Mean nearest-neighbour distance, ionisation energy, band gap and surface energy of films that contain fluorine

Listed here are 9 films that contain fluorine with their mean nearest-neighbour distance, ionisation energy, band gap and surface energy, as calculated with PBEsol in GPAW 26.7.0.

<table>
<tr><th>crystal</th><th>crystal structure</th><th>film</th><th>mean nearest-neighbour distance (Å)</th><th>ionisation energy (eV)</th><th>band gap (eV)</th><th>surface energy (J/m²)</th></tr>
<tr><td>NaBF4(001)</td><td>Cmcm</td><td>10.3 Å</td><td>1.5562</td><td>9.2</td><td>7.71</td><td>0.1</td></tr>
<tr><td>AlF3(10-10)</td><td>R-3c</td><td>4.3 Å</td><td>1.7576</td><td>9.9</td><td>6.44</td><td>0.6</td></tr>
<tr><td>Cs2SiF6(110)</td><td>Fm-3m</td><td>12.5 Å</td><td>2.0173</td><td>7.8</td><td>6.56</td><td>0.2</td></tr>
<tr><td>CaCdF4(11-20)</td><td>R-3m</td><td>7.6 Å</td><td>2.2605</td><td>7.0</td><td>3.99</td><td>0.6</td></tr>
<tr><td>NaF(001)</td><td>rock salt</td><td>13.9 Å</td><td>2.3117</td><td>6.8</td><td>5.80</td><td>0.3</td></tr>
<tr><td>CaF2(111)</td><td>fluorite</td><td>12.5 Å</td><td>2.3418</td><td>8.1</td><td>6.81</td><td>0.4</td></tr>
<tr><td>ZnPbPF(100)</td><td>P4/nmm</td><td>5.9 Å</td><td>2.3841</td><td>4.8</td><td>0.76</td><td>0.6</td></tr>
<tr><td>SrF2(001)</td><td>Pnma</td><td>7.4 Å</td><td>2.3864</td><td>7.5</td><td>6.39</td><td>0.5</td></tr>
<tr><td>BaSrF4(100)</td><td>P4/nmm</td><td>4.2 Å</td><td>2.4339</td><td>6.9</td><td>5.88</td><td>0.4</td></tr>
</table>

On the whole, the band gap is larger where the ionisation energy is higher. The band gap of AlF3(10-10) is smaller than that of CaF2(111) (6.44 eV against 6.81 eV), even though AlF3(10-10) has the higher ionisation energy (9.9 eV against 8.1 eV).